Band gaps across crystals that contain yttrium

Below are the band gaps of 13 crystals that contain yttrium. None of these numbers are measured. They come from optB88-vdW calculations done in SIESTA. The atomic positions and cell shapes were taken from a prior r2SCAN relaxation. The average atomic mass is just a consequence of the composition, so it is not an output of the calculations.

| crystal | structure | band gap (eV) | mean atomic mass (u) |
|---|---|---|---|
| YPd2Ge2 | I4/mmm | 0.00 | 89 |
| LaYGe4 | P6/mmm | 0.00 | 86 |
| YGe2 | P6/mmm | 0.00 | 78 |
| LaYN2 | P4/nmm | 0.00 | 64 |
| Y4Zn2CuIr | R-3m | 0.00 | 93 |
| YN | rock salt | 0.20 | 51 |
| Lu3YNi4Sb4 | P-43m | 0.27 | 111 |
| Y3Sc2GaN6 | P2/m | 0.42 | 43 |
| YIn3N4 | P2_1/m | 0.55 | 61 |
| Y3Sc2InN6 | P2/m | 0.57 | 46 |
| YScAl2N4 | P2/m | 0.65 | 30 |
| LaYAl2O6 | P4/mmm | 3.21 | 38 |
| YClO | P4/nmm | 5.18 | 47 |

Crystals with a larger band gap tend to have a lower mean atomic mass, though this is a tendency rather than a strict rule. Lu3YNi4Sb4 goes against this. Its band gap is larger than that of YGe2 (0.27 eV against 0.00 eV), yet its mean atomic mass is higher (111 u against 78 u).